The table below lists the density, volume per atom and formation energy of 13 crystals that contain silver, as calculated with PBEsol in VASP. While the other values are calculated, the mean atomic mass is simply obtained from the chemical formula.

```
crystal      structure  density (g/cm³)  mean atomic mass (u)  volume per atom (Å³)  formation energy (eV/atom)
K3Ag        Cu3Au type             2.10                  56.3                44.542                      0.1828
Ta4Ag           I4/mmm            15.77                 166.3                17.513                      0.1803
Cu5AgPtRu         Pmm2            11.69                  90.2                12.815                      0.1202
In3Ag3AuSb        Pmm2             9.73                 123.3                21.060                     -0.0132
Ag3Sn       Cu3Au type            10.11                 110.6                18.160                     -0.0268
AgAuPd2        Heusler            13.69                 129.4                15.695                     -0.0360
CuAg2PS4           I-4             4.73                  54.8                19.261                     -0.2354
NiAgPdSn        P4/nmm            10.69                  97.9                15.214                     -0.2508
In2Ag2TeS3          C2             5.37                  83.6                25.851                     -0.3609
YAg3Br6          Fm-3m             4.69                  89.2                31.552                     -0.6459
FeAgO2            C2/m             7.33                  48.9                11.084                     -0.8242
K2AgWBr6         Fm-3m             4.78                  84.9                29.509                     -0.8483
LuAgSeO         I4_1md             8.78                  94.5                17.868                     -1.5022
```

The two properties tend to move in opposite directions: where the density is higher, the volume per atom is usually smaller. The comparison between Ta4Ag and FeAgO2 departs from this pattern, since Ta4Ag has the higher density, 15.77 g/cm³ against 7.33 g/cm³, while its volume per atom is larger, 17.513 Å³ against 11.084 Å³.

That Ta4Ag is denser than FeAgO2 while having the larger volume per atom is explained entirely by the masses of the atoms. In Ta4Ag they average 166.3 u, in FeAgO2 they average 48.9 u, and density is the mean atomic mass over the volume per atom. Of the crystals in the table, K3Ag has the largest volume per atom, at 44.542 Å³, and FeAgO2 the smallest volume per atom, at 11.084 Å³.